For 6 point defects in crystals that contain tin, the maximum gap near the Fermi level and maximum atomic spin moment given in the table were obtained from HSEsol calculations performed with the unnamed plane-wave code. Prior to these calculations, all structures were relaxed with PBE.

```
crystal     crystal structure                                      defect  max. gap near the Fermi level (eV)  max. spin moment of an atom (μB)
SnSO                    P2_13                   N-doped, cell of 48 atoms                                0.49                              0.70
Sn3N4                  P6_3/m                   C-doped, cell of 28 atoms                                1.16                              0.55
Zn2GeSnN4                  Pc  Zn vacancy (site 2 of 2), cell of 31 atoms                                0.87                              0.50
Ce2SiSnO8               I-4m2           Cu interstitial, cell of 37 atoms                                1.45                              0.48
Si3Ge2SnN8                 Pm                  Al-doped, cell of 42 atoms                                3.04                              0.23
SiGeSnN4                   Pm                  Ga-doped, cell of 28 atoms                                2.13                              0.21
```

Across the table, the maximum gap near the Fermi level generally runs opposite to the maximum atomic spin moment: where the maximum atomic spin moment is larger, the maximum gap near the Fermi level is usually smaller. Not all pairs follow the trend. For C-doped Sn3N4, the maximum atomic spin moment is larger than for the Zn vacancy in Zn2GeSnN4 (0.55 μB against 0.50 μB), while the maximum gap near the Fermi level of C-doped Sn3N4 (1.16 eV) is larger than that of the Zn vacancy in Zn2GeSnN4 (0.87 eV). For the 3 crystals that contain silicon, the mean maximum gap near the Fermi level amounts to 2.21 eV, whereas the other crystals have a mean of 0.84 eV. Among the crystals in the table, Al-doped Si3Ge2SnN8 has the largest maximum gap near the Fermi level (3.04 eV), whereas N-doped SnSO has the smallest (0.49 eV).